**Calculated elastic constant C12 and volume per atom of crystals that contain silver**

This table lists the elastic constant C12 and volume per atom of 8 crystals that contain silver. All values were calculated with PBE in VASP 6.6.1.

| crystal | C12 (GPa) | volume per atom (Å³) |
|---|---|---|
| AgPt3 (Cu3Au type) | 175.5 | 16.0 |
| TaAg3 (Cu3Au type) | 121.9 | 18.1 |
| Ag3Ru (Cu3Au type) | 116.9 | 16.8 |
| Ag2O (Pn-3m) | 68.8 | 18.5 |
| AgSn (CsCl type) | 63.8 | 22.7 |
| CdAg (WC type) | 58.7 | 19.6 |
| LiAgSe (half-Heusler) | 36.6 | 20.5 |
| Rb3K3Ag2O2 (P-4m2) | 7.2 | 34.0 |

- A rough rule holds in this set. A higher elastic constant C12 tends to come with a smaller volume per atom. Treat it as a tendency only.
- Not every pair follows the trend. For TaAg3 the elastic constant C12 is 121.9 GPa and the volume per atom is 18.1 Å³. For Ag3Ru they are 116.9 GPa and 16.8 Å³. So TaAg3 has the higher elastic constant C12, but its volume per atom is larger.
- Start with the extremes. AgPt3 has the highest elastic constant C12 in the table, at 175.5 GPa. Rb3K3Ag2O2 has the lowest, at 7.2 GPa.